This table collects the transverse speed of sound and band gap of 7 crystals that contain arsenic. Each value was calculated in VASP 6.6.1 with r2SCAN.

| crystal | transverse speed of sound (km/s) | band gap (eV) |
|---|---|---|
| Ga4As3P (Amm2) | 3.154 | 1.21 |
| BeCdGe2As4 (I-4) | 2.823 | 0.63 |
| GaInAs2 (P3m1) | 2.516 | 0.16 |
| Cd2Si2SbAs3 (C2) | 2.494 | 0.74 |
| Al2SbAs (P-3m1) | 2.380 | 0.00 |
| In4As3N (P-43m) | 2.236 | 0.00 |
| CdSnAs2 (R-3m) | 2.078 | 0.00 |

Crystals with a higher transverse speed of sound tend to have a larger band gap as well. The comparison of BeCdGe2As4 with Cd2Si2SbAs3 departs from the trend: the transverse speed of sound is 2.823 km/s for BeCdGe2As4 and 2.494 km/s for Cd2Si2SbAs3, but the band gap is 0.63 eV and 0.74 eV, so BeCdGe2As4 has the smaller value. Although the transverse speed of sound of GaInAs2 (2.516 km/s) is close to that of Cd2Si2SbAs3 (2.494 km/s), their band gap differs clearly: 0.16 eV against 0.74 eV.